Here we look at 16 crystals of space group C222. Their lattice parameter a and Poisson's ratio were calculated with SevenNet-0, using SevenNet, and are given in the table.

```json
[
  {"crystal": "Ga6P5N", "a (Å)": 5.368, "Poisson's ratio": 0.316},
  {"crystal": "ZrHfGe2O8", "a (Å)": 5.516, "Poisson's ratio": 0.361},
  {"crystal": "W2MoSi6", "a (Å)": 4.638, "Poisson's ratio": 0.407},
  {"crystal": "ZrHfNb2O8", "a (Å)": 5.707, "Poisson's ratio": 0.416},
  {"crystal": "AlIn3Tl2Sb6", "a (Å)": 6.637, "Poisson's ratio": 0.371},
  {"crystal": "Zr2GeO6", "a (Å)": 6.136, "Poisson's ratio": 0.404},
  {"crystal": "WMo2Si6", "a (Å)": 4.627, "Poisson's ratio": 0.408},
  {"crystal": "AuPdSn8", "a (Å)": 6.567, "Poisson's ratio": 0.425},
  {"crystal": "AlGa2As3", "a (Å)": 5.744, "Poisson's ratio": 0.296},
  {"crystal": "Ta2NbVO8", "a (Å)": 5.638, "Poisson's ratio": 0.398},
  {"crystal": "Fe5Ni3", "a (Å)": 5.046, "Poisson's ratio": 0.354},
  {"crystal": "In6P5N", "a (Å)": 5.813, "Poisson's ratio": 0.325},
  {"crystal": "TaNbV2O8", "a (Å)": 5.557, "Poisson's ratio": 0.375},
  {"crystal": "In6AsP5", "a (Å)": 5.984, "Poisson's ratio": 0.288},
  {"crystal": "Al6P5N", "a (Å)": 5.306, "Poisson's ratio": 0.339},
  {"crystal": "CuAuSn8", "a (Å)": 6.474, "Poisson's ratio": 0.426}
]
```

Of all the crystals in the table, CuAuSn8 has the highest Poisson's ratio (0.426) and In6AsP5 the lowest (0.288). For these crystals, the lattice parameter a does not follow the Poisson's ratio in any obvious way.

In Al6P5N 0.339, Ga6P5N 0.316, In6P5N 0.325, only one element is replaced, each time by the one below it in the same group, yet the Poisson's ratio shows no steady trend. On average, the Poisson's ratio is 0.317 for the 4 crystals that contain phosphorus and 0.387 for the rest.